**The transverse speeds of sound of crystals of space group Immm, as calculated**

Here are 9 crystals of space group Immm with their transverse speeds of sound, calculated with PBEsol using VASP. As for the mean atomic mass, that is taken from the formula rather than calculated.

```
crystal	transverse speed of sound (km/s)	mean atomic mass (u)
Si3SnO8	5.40	27.58
Sc4InN5	5.19	36.47
HfTi4N5	5.03	44.00
LuTa2AlO8	3.34	57.65
WSn3O8	3.28	55.66
NbWSi2	2.90	83.23
Na9Sb2P	2.21	40.12
Al2Cd	1.74	55.46
Ag5I2Cl3	1.23	89.95
```

- The highest transverse speed of sound belongs to Si3SnO8 (5.40 km/s), while Ag5I2Cl3 has the lowest (1.23 km/s).
- Broadly speaking, a crystal with a higher transverse speed of sound has a lower mean atomic mass, but the pattern is not strict.
- LuTa2AlO8 and Na9Sb2P go the other way. The transverse speed of sound is 3.34 km/s for LuTa2AlO8 and 2.21 km/s for Na9Sb2P, so higher for LuTa2AlO8, but the mean atomic mass of LuTa2AlO8 is higher, 57.65 u against 40.12 u.
- Another case is NbWSi2, which has a higher transverse speed of sound than Al2Cd (2.90 km/s vs. 1.74 km/s) and still ends up with a higher mean atomic mass: 83.23 u, compared with 55.46 u for Al2Cd.